Computed volume per atom and density across crystals of space group P-4m2

For 11 crystals of space group P-4m2, the volume per atom and density shown below come from calculations with PBE, run in GPAW.

| crystal | volume per atom (Å³) | density (g/cm³) |
|---|---|---|
| Ge2SnPb | 31.5 | 6.21 |
| InBSb2 | 26.2 | 5.84 |
| HgZnTe2 | 32.8 | 6.60 |
| In4Sb3As | 34.4 | 5.43 |
| In4SbAsP2 | 29.4 | 5.08 |
| GePbC2 | 15.3 | 8.27 |
| Mn3CuN | 11.4 | 7.07 |
| ZrTiSe4 | 22.9 | 5.50 |
| ZrSnO4 | 11.7 | 6.47 |
| YZnTlC2 | 19.2 | 6.62 |
| NbV5Ga2 | 14.4 | 7.00 |

By and large, the larger the volume per atom, the lower the density. The tendency has exceptions, among them HgZnTe2 and ZrTiSe4. Although the volume per atom of HgZnTe2 is larger, at 32.8 Å³ against 22.9 Å³, its density is higher: 6.60 g/cm³ against 5.50 g/cm³. Why would HgZnTe2 be denser than ZrTiSe4 when its atoms take up more space? Its mean atomic mass is 130.29 u, against 75.83 u for ZrTiSe4, and that accounts for the difference.